For 11 crystals that contain oxygen, the table gives effective hole mass and minimum direct gap as calculated with PBE in CP2K 2026.2. All structures had first been relaxed, using rVV10.

```
crystal     structure  hole mass (mₑ)  minimum direct gap (eV)
HfPtPbO4         I4mm             0.5                     0.67
BaSnO2         Cmc2_1             0.6                     1.31
HfTi2Ge3O9       P4mm             0.7                     2.60
Ba2TaBiO6        Pmm2             1.0                     2.22
TaPb2BiO6        Pmm2             1.3                     1.61
TaSn2BiO6        Pmm2             1.4                     1.69
HfGe3Sn2O9       P4mm             1.7                     2.07
WMoO6          P2_1/m             1.8                     2.17
CrMo3O12           Pm             1.8                     1.31
CrMoO6         P2_1/m             2.1                     1.61
MgHfGe2O5        P3m1             4.5                     0.86
```

MgHfGe2O5 has the largest effective hole mass, 4.5 mₑ, and HfPtPbO4 the smallest, 0.5 mₑ. Across this table, minimum direct gap and effective hole mass are not clearly related. For the 3 crystals that contain germanium, the mean effective hole mass is 2.3 mₑ. For the rest it is 1.3 mₑ.